## Films with (110) faces that contain copper and their density of states near the Fermi level and work function

I calculated the density of states near the Fermi level and work function of 15 films with (110) faces that contain copper with PBE, running CP2K 2026.2, and set out the values in the table below. The atomic positions and cell shapes are those obtained by an earlier relaxation with PBEsol.

```
crystal            crystal structure                     film  DOS within 0.2 eV of the Fermi level (states/eV per atom)  work function (eV)
YCu(110)                   CsCl type                    9.7 Å                                                        0.8               3.230
ScZrCu2(110)                  P4/mmm                    9.0 Å                                                        1.2               3.605
BaInCuH6(110)                  F-43m                    8.1 Å                                                        0.2               3.744
TiAlCuIr(110)                      –   8 Å, Ti at the surface                                                        0.6               4.204
Al6In4Co5Cu5(110)                  –  10 Å, In at the surface                                                        0.5               4.270
Ti2CuAu(110)                    P4mm                    6.8 Å                                                        1.0               4.383
Al2NiCu(110)                  P4/mmm                    6.1 Å                                                        0.4               4.687
AlGaCuIr(110)                      –   8 Å, Ga at the surface                                                        0.4               4.731
CuRh2(110)                         –   8 Å, Cu at the surface                                                        1.4               4.812
NiCu5(110)                    P4/mmm                    3.6 Å                                                        0.8               4.832
NiCu(110)                     P4/mmm                    3.5 Å                                                        1.2               4.893
Al6Ni5Cu4Ru5(110)                  –  10 Å, Cu at the surface                                                        0.8               4.903
NiCuSe2S2(110)                  P2/m                    8.7 Å                                                        0.6               4.930
CuPtO2(110)                     Pmna                    4.9 Å                                                        0.6               5.083
CuAu(110)                     P4/mmm                    4.0 Å                                                        0.3               5.197
```

Of the crystals in the table, CuRh2(110) has the highest density of states near the Fermi level, 1.4 states/eV per atom, and BaInCuH6(110) the lowest, 0.2 states/eV per atom. The density of states near the Fermi level gives little indication of the work function here. The two do not appear to be related in any clear way.